Calculated maximum atomic spin moments of crystals of three elements

Using VASP 6.6.1 with vdW-DF-cx, we computed the maximum atomic spin moments for a set of 12 crystals of three elements, listed in the table that follows. Structural relaxation was done in a separate step with PBE, ahead of these calculations. Mean atomic masses are included for reference. They come from the formulas, not from the calculations.

```
crystal	structure	mean atomic mass (u)	max. spin moment of an atom (μB)
FeCo6Pt7	P4/mmm	126.79	2.91
Mn4Bi3As	P-6m2	115.20	3.47
CrGeTe2	Pnnm	94.96	3.78
Mn4Sb3As	P-6m2	82.49	3.17
Ga2Fe9Si	I4/mmm	55.84	2.47
AlGa2Fe9	I4/mmm	55.75	2.40
WMoO5	Amm2	51.40	0.60
Mn4AsP3	P-6m2	48.45	2.28
Al2FeCo	Pmc2_1	42.19	1.91
VMnP2	P-3m1	41.96	1.71
FeCoB2	Pmc2_1	34.10	1.09
MgCuO2	Cm	29.96	0.57
```

Sorting the table by maximum atomic spin moment shows that the mean atomic mass mostly increases along with it, in the sense that a larger maximum atomic spin moment tends to go with a higher mean atomic mass. An exception to this trend shows up with CrGeTe2 and FeCo6Pt7. Although CrGeTe2 has the larger maximum atomic spin moment of the two (3.78 μB against 2.91 μB), its mean atomic mass is lower, at 94.96 u against 126.79 u.